## Films with (010) faces that contain sulfur: calculated mean nearest-neighbour distance, electron affinity and minimum direct gap

This table holds the mean nearest-neighbour distance, electron affinity and minimum direct gap that I calculated for 14 films with (010) faces that contain sulfur. The calculations were done with PBEsol in GPAW 26.7.0.

```
crystal          crystal structure                    film  mean nearest-neighbour distance (Å)  electron affinity (eV)  minimum direct gap (eV)
LiGaS2(010)                 Pna2_1                   3.9 Å                                 2.24                     3.5                    3.180
GaAgSeS(010)                    Cc                   4.1 Å                                 2.35                     3.8                    2.532
Li3AuS2(010)                  Ibam                   5.6 Å                                 2.38                     2.0                    2.375
GaCuSeS(010)                    Cc                   3.8 Å                                 2.26                     3.7                    2.080
Zn3SeS2(010)                  Imm2                  17.3 Å                                 2.31                     3.9                    1.879
Ag2S(010)                     Cmcm                   6.9 Å                                 2.39                     4.2                    1.532
GaInS3(010)                     Cc                  13.3 Å                                 2.30                     4.5                    1.512
Ge2SeS(010)                     Cm                   3.8 Å                                 2.48                     4.0                    1.431
AlGaS3(010)                     Cm                   7.2 Å                                 2.27                     4.2                    1.396
Cd3SeS2(010)                  Imm2                  12.6 Å                                 2.50                     4.5                    1.232
Li2Ga2Se3S(010)                 Cm                   9.8 Å                                 2.35                     4.4                    1.033
Ge4Te2SeS(010)                  Cm                   4.0 Å                                 2.56                     4.0                    0.742
HfTiS4(010)                   Cmmm                   8.4 Å                                 2.35                     5.9                    0.336
CdHg2Te2S(010)                   –  14 Å, S at the surface                                 2.66                     5.1                    0.208
```

I find the largest minimum direct gap for LiGaS2(010) (3.180 eV) and the smallest for CdHg2Te2S(010) (0.208 eV). In most cases a larger minimum direct gap goes along with a smaller electron affinity. This does not hold for GaInS3(010) and Ge4Te2SeS(010). Although GaInS3(010) has the larger minimum direct gap (1.512 eV against 0.742 eV), its electron affinity of 4.5 eV is larger than that of Ge4Te2SeS(010), 4.0 eV.